### Crystals of space group Imm2: Fermi velocities

For 14 crystals of space group Imm2, the Fermi velocities were computed with r2SCAN, using VASP. The results are given in the table. We took the structures as relaxed with PBE and did not relax them again. Keep in mind that the mean atomic mass is taken from the formula and is not an outcome of the calculations.

| crystal | mean atomic mass (u) | mean Fermi velocity (×10⁵ m/s) |
|---|---|---|
| AlCuAg | 66.13 | 11.6 |
| AlCuPt | 95.20 | 9.7 |
| Al2CuAg | 56.34 | 9.3 |
| Al3Ni | 34.91 | 7.2 |
| Al2NiCu | 44.05 | 6.7 |
| WMoN2 | 76.95 | 6.0 |
| VWN2 | 65.70 | 3.9 |
| Ta2CN | 96.98 | 3.5 |
| Nb2CN | 52.96 | 3.5 |
| TaNbAsP | 94.94 | 3.4 |
| CoCuRu | 74.52 | 3.4 |
| TaVAsP | 84.45 | 2.6 |
| TiTaN2 | 64.21 | 2.5 |
| TaCrN2 | 65.24 | 2.4 |

We see no clear trend connecting the Fermi velocity to the mean atomic mass here. Of all the crystals listed, AlCuAg has the highest Fermi velocity, at 11.6 ×10⁵ m/s. The lowest value belongs to TaCrN2, at 2.4 ×10⁵ m/s.